Computed values of surface energy, mean nearest-neighbour distance, ionisation energy and minimum direct gap for films with (100) faces

In the table that follows, 7 films with (100) faces are listed together with their surface energy, mean nearest-neighbour distance, ionisation energy and minimum direct gap, as calculated with LDA in GPAW 26.7.0.

```
crystal,crystal structure,film,surface energy (J/m²),mean nearest-neighbour distance (Å),ionisation energy (eV),minimum direct gap (eV)
GeO2(100),rutile,6.6 Å,1.40,1.840,8.755,2.49
Li2LuCl5(100),I4/m,12.1 Å,0.54,2.340,7.449,3.27
Ga2S3(100),Imm2,5.4 Å,0.67,2.200,6.301,2.03
Zn3SeS2(100),Imm2,3.8 Å,0.51,2.234,6.098,2.63
ZnGeN2(100),Pna2_1,13.5 Å,2.00,1.851,5.714,1.09
ScIn3Te4(100),I-42m,12.4 Å,0.25,2.919,5.212,0.52
ZnHg4Te5(100),Imm2,4.5 Å,0.25,2.641,5.189,1.44
```

As a rule, though not without exceptions, the crystals with the larger minimum direct gaps are also those with the higher ionisation energies. Comparison of Li2LuCl5(100) with GeO2(100) shows a departure from this pattern. The minimum direct gap of Li2LuCl5(100) is larger (3.27 eV compared with 2.49 eV), whereas its ionisation energy is lower (7.449 eV compared with 8.755 eV). The minimum direct gap ranges from 0.52 eV for ScIn3Te4(100) to 3.27 eV for Li2LuCl5(100).